**Crystals of space group C2/m: density of states near the Fermi level, density and formation energy**

Below are calculated density of states near the Fermi level, density and formation energy for 10 crystals of space group C2/m. Method: PBEsol, program: VASP 6.6.1.

| crystal | DOS within 0.2 eV of the Fermi level (states/eV per atom) | density (g/cm³) | formation energy (eV/atom) |
|---|---|---|---|
| NaLiTi2O4 | 0.4 | 4.1 | -2.625 |
| AlCo2AuO4 | 0.4 | 8.2 | -1.083 |
| HfTa4C5 | 0.3 | 14.3 | -0.765 |
| Ta3NbC4 | 0.3 | 12.9 | -0.666 |
| VMoSi4 | 0.4 | 5.6 | -0.565 |
| Al7Co | 0.5 | 3.5 | -0.085 |
| MgIn2 | 0.4 | 6.0 | -0.075 |
| NiCu3 | 0.5 | 9.4 | 0.007 |
| Al6In | 0.4 | 3.7 | 0.070 |
| CaBAs | 0.7 | 3.4 | 0.242 |

There is a rough inverse trend. A higher density of states near the Fermi level usually comes with a lower density. Compare NiCu3 and NaLiTi2O4: NiCu3 has a density of states near the Fermi level of 0.5 states/eV per atom and NaLiTi2O4 one of 0.4 states/eV per atom, so NiCu3 has the higher density of states near the Fermi level. Its density is higher, though: 9.4 g/cm³ for NiCu3, 4.1 g/cm³ for NaLiTi2O4. The highest density belongs to HfTa4C5 (14.3 g/cm³), the lowest to CaBAs (3.4 g/cm³).